The table below lists the mean nearest-neighbour distance and density of 12 crystals that contain vanadium, as they were calculated with PBEsol in VASP. The column with the mean atomic mass did not come from the calculations but from the formulas.

```
crystal              mean atomic mass (u)  mean nearest-neighbour distance (Å)  density (g/cm³)
VPO5 (C2/m)                            23                               1.5512              3.2
Ti2VCrC4 (C2/m)                        31                               2.0697              5.6
ScV3NiN5 (Amm2)                        33                               1.8104              3.7
Cs2CaV4O12 (P4/mmm)                    37                               1.8814              3.5
Li2VWO4 (P-1)                          39                               2.0293              7.6
La2V2O9 (C2/m)                         40                               1.9116              5.1
TaNb2VO10 (P4mm)                       41                               1.8508              3.8
HfVO4 (P4/mmm)                         49                               2.0899              8.4
Sr2VReO6 (Fm-3m)                       51                               2.0877              7.2
V6As5P (P-62m)                         59                               2.4201              6.9
V3Sb (Pm-3n)                           69                               2.5087              7.9
V2RuW (Heusler)                        97                               2.6062             11.8
```

Among the crystals of the table, V2RuW had the highest density, at 11.8 g/cm³, and VPO5 the lowest, at 3.2 g/cm³. In most cases, a crystal with a higher density than another also had a larger mean nearest-neighbour distance. An exception was found in Li2VWO4 and V6As5P. Although the density was higher for Li2VWO4 (7.6 g/cm³) than for V6As5P (6.9 g/cm³), the mean nearest-neighbour distance of Li2VWO4 was smaller: 2.0293 Å against 2.4201 Å.